Crystals of space group P321 and their calculated mean nearest-neighbour distance and band gap

The table summarizes the mean nearest-neighbour distance and band gap computed for 6 crystals of space group P321, using the PBEsol method as implemented in VASP.

```
crystal       mean nearest-neighbour distance (Å)  band gap (eV)
K3Sb2Cl9                                   2.7128           2.32
Rb3Sb2Cl9                                  2.7566           2.23
Cs3Sb2Cl9                                  2.8223           2.16
Ta3Nb3Co2S12                               2.3321           0.00
Co7Rh3Ru2                                  2.4704           0.00
NbVN2                                      1.9957           0.00
```

In most cases, the mean nearest-neighbour distance is larger where the band gap is larger. An exception is provided by K3Sb2Cl9 and Cs3Sb2Cl9: K3Sb2Cl9 has the larger band gap (2.32 eV against 2.16 eV), yet its mean nearest-neighbour distance is smaller (2.7128 Å against 2.8223 Å). The series K3Sb2Cl9 2.32 eV, Rb3Sb2Cl9 2.23 eV, Cs3Sb2Cl9 2.16 eV shows the band gap falling at each step as one element is replaced by the next heavier member of its group. It is known that PBEsol tends to give band gaps below the measured values.